A table of maximum atomic spin moment and maximum gap near the Fermi level for point defects in crystals that contain oxygen

The table below lists the maximum atomic spin moment and maximum gap near the Fermi level of 10 point defects in crystals that contain oxygen, all calculated with RPBE in SIESTA 5.4.2. All calculations start from crystal structures that r2SCAN has already relaxed.

```
crystal    crystal structure                                      defect  max. spin moment of an atom (μB)  max. gap near the Fermi level (eV)
Zr2HfTiO8                I-4                Hf vacancy, cell of 47 atoms                             0.746                                 2.5
NaNO3                   R-3c            N interstitial, cell of 31 atoms                             0.331                                 1.4
SrBiClO2                Cmcm                                    16.7% Se                             0.478                                 3.0
CaMo2PbO8                I-4           Cu interstitial, cell of 25 atoms                             0.505                                 1.4
ScGaCu2O4              P-3m1                  Zn-doped, cell of 32 atoms                             0.102                                 1.6
ScAlO3                   R3c            H interstitial, cell of 71 atoms                             0.109                                 4.8
RbNa2BO3                Pmmn                  Si-doped, cell of 28 atoms                             0.455                                 1.1
Zr3HfO8                 Pmm2                   V-doped, cell of 24 atoms                             0.933                                 2.0
LaTa2AlO8                 C2  Ta vacancy (6-fold site), cell of 35 atoms                             0.143                                 2.6
Ge2SnO6                 C2/c                  Bi-doped, cell of 36 atoms                             0.205                                 1.8
```

We find no obvious pattern linking the maximum gap near the Fermi level to the maximum atomic spin moment across the table. Between Si-doped RbNa2BO3, at 1.1 eV, and the H interstitial in ScAlO3, at 4.8 eV, lie the maximum gaps near the Fermi level of all the other crystals.